**Screening crystals of space group I-42d by density, lattice parameter a and band gap**

For each of 9 crystals of space group I-42d, we calculated the density, lattice parameter a and band gap with MS-B86bl, using VASP.

```json
[
  {"crystal": "LiAlS2", "density (g/cm³)": 1.999, "a (Å)": 5.636, "band gap (eV)": 4.1},
  {"crystal": "LiAlSe2", "density (g/cm³)": 3.325, "a (Å)": 5.946, "band gap (eV)": 3.6},
  {"crystal": "ZnSiP2", "density (g/cm³)": 3.372, "a (Å)": 5.395, "band gap (eV)": 1.6},
  {"crystal": "MgSiAs2", "density (g/cm³)": 3.509, "a (Å)": 5.961, "band gap (eV)": 1.5},
  {"crystal": "CaSiAs2", "density (g/cm³)": 3.641, "a (Å)": 6.887, "band gap (eV)": 1.3},
  {"crystal": "LiAlTe2", "density (g/cm³)": 3.860, "a (Å)": 6.462, "band gap (eV)": 2.8},
  {"crystal": "GaCuS2", "density (g/cm³)": 4.326, "a (Å)": 5.361, "band gap (eV)": 1.0},
  {"crystal": "ZnSiAs2", "density (g/cm³)": 4.636, "a (Å)": 5.631, "band gap (eV)": 1.4},
  {"crystal": "SiSnAs2", "density (g/cm³)": 5.119, "a (Å)": 6.850, "band gap (eV)": 0.0}
]
```

CaSiAs2 has the largest lattice parameter a in the set, at 6.887 Å, while the smallest lattice parameter a belongs to GaCuS2, at 5.361 Å. No clear relation between band gap and lattice parameter a shows up in this table. Down the group, the lattice parameter a rises at each step: LiAlS2 5.636 Å, LiAlSe2 5.946 Å, LiAlTe2 6.462 Å.